Calculated elastic constant C12, Debye temperature, density and elastic constant C33 of crystals of three elements

For 8 crystals of three elements, we calculated the elastic constant C12, Debye temperature, density and elastic constant C33 with MACE-MPA-0 as implemented in MACE 0.3.16.

| crystal | C12 (GPa) | elastic Debye temperature (K) | density (g/cm³) | C33 (GPa) |
|---|---|---|---|---|
| Co4GeSn (P-6m2) | 196.3 | 299.97 | 9.300 | 315 |
| TiSiO4 (P-42_1m) | 177.2 | 946.91 | 4.205 | 577 |
| Fe2Pd3Pt3 (P4mm) | 166.1 | 340.23 | 14.158 | 284 |
| SrTiO3 (R3m) | 86.0 | 515.84 | 4.925 | 237 |
| FeNi3S8 (R-3) | 72.4 | 509.56 | 4.770 | 201 |
| CdSnS3 (R-3) | 61.5 | 209.91 | 4.792 | 89 |
| Sn4Se3S5 (R3m) | 20.6 | 244.09 | 4.748 | 72 |
| ZnPbCl6 (R-3) | 6.1 | 194.45 | 3.845 | 51 |

The Debye temperature is highest for TiSiO4 and lowest for ZnPbCl6. There is a tendency for the elastic constant C33 to be higher where the Debye temperature is higher. SrTiO3 and Co4GeSn run against this tendency. SrTiO3 has the higher Debye temperature of the two (515.84 K against 299.97 K), yet its elastic constant C33 is lower (237 GPa against 315 GPa).